Table of net spin moment per atom, mean nearest-neighbour distance and density for crystals that contain germanium

For 11 crystals that contain germanium, the net spin moment per atom, mean nearest-neighbour distance and density were calculated with PBE, using VASP, and are given below.

```
crystal    structure  net moment per atom (μB)  mean nearest-neighbour distance (Å)  density (g/cm³)
Fe9Pt2Ge        Cmmm                     1.916                                 2.58           10.554
Co2Ge           Pnma                     0.399                                 2.37            9.079
Mn3Ni3Ge2       Amm2                     0.827                                 2.51            8.434
CoNiGe2         Pmm2                     0.100                                 2.40            8.327
MnNi2Ge      Heusler                     0.979                                 2.52            8.296
EuCo2Ge2      I4/mmm                     1.385                                 2.51            8.241
CeCu2Ge2      I4/mmm                     0.122                                 2.61            7.729
LaVGe3      P6_3/mmc                     0.000                                 2.67            6.934
SmAlGe        I4_1md                     1.944                                 2.74            6.018
CaMn2Ge2      I4/mmm                     0.878                                 2.57            5.581
MgCoGe2N4         Cm                     0.279                                 1.88            4.388
```

The calculated net spin moment per atom was largest for SmAlGe (1.944 μB) and smallest for LaVGe3 (0.000 μB). No clear relation between the mean nearest-neighbour distance and the net spin moment per atom was seen in this table. Similar mean nearest-neighbour distances did not mean similar net spin moments per atom. Fe9Pt2Ge and CaMn2Ge2 had mean nearest-neighbour distances of 2.58 Å and 2.57 Å but net spin moments per atom of 1.916 μB and 0.878 μB.